# A table of band gap and ionisation energy for films that contain phosphorus

Here are the band gap and ionisation energy I calculated for 11 films that contain phosphorus, using PBEsol as implemented in GPAW 26.7.0. The geometries come from an earlier relaxation with PBE, not from these calculations.

| crystal | crystal structure | film | band gap (eV) | ionisation energy (eV) |
|---|---|---|---|---|
| Ga2BiP(11-20) | R3m | 8.4 Å | 0.66 | 4.55 |
| In3SbAsP(100) | Imm2 | 11.1 Å | 0.45 | 4.60 |
| GaInSbP(11-20) | R3m | 8.6 Å | 0.88 | 4.74 |
| In2AsP(11-20) | R3m | 8.6 Å | 0.96 | 5.10 |
| AlGa2SbP2(11-20) | P3m1 | 6.1 Å | 0.28 | 5.15 |
| InP(10-10) | wurtzite | 10.9 Å | 1.00 | 5.16 |
| Ga2InAsP2(100) | Imm2 | 8.1 Å | 1.19 | 5.17 |
| AlB2P3(11-20) | P3m1 | 6.8 Å | 0.64 | 5.40 |
| Ga3AsP2(11-20) | P3m1 | 3.9 Å | 1.82 | 5.53 |
| GaAlP2(11-20) | R3m | 3.9 Å | 2.04 | 5.87 |
| AlGaPN(11-20) | R3m | 3.5 Å | 2.39 | 5.90 |

The ionisation energy and the band gap broadly go together here, so that a higher ionisation energy usually comes with a larger band gap. An example that does not follow the pattern is AlGa2SbP2(11-20), whose ionisation energy of 5.15 eV exceeds the 4.55 eV of Ga2BiP(11-20), while the band gap of AlGa2SbP2(11-20) (0.28 eV) is smaller than that of Ga2BiP(11-20) (0.66 eV). AlB2P3(11-20) and In2AsP(11-20) go against it too, since AlB2P3(11-20) has the higher ionisation energy (5.40 eV against 5.10 eV) and yet its band gap is smaller than that of In2AsP(11-20) (0.64 eV against 0.96 eV). Of all the crystals in the table, AlGaPN(11-20) has the largest band gap, at 2.39 eV, while AlGa2SbP2(11-20) has the smallest, at 0.28 eV.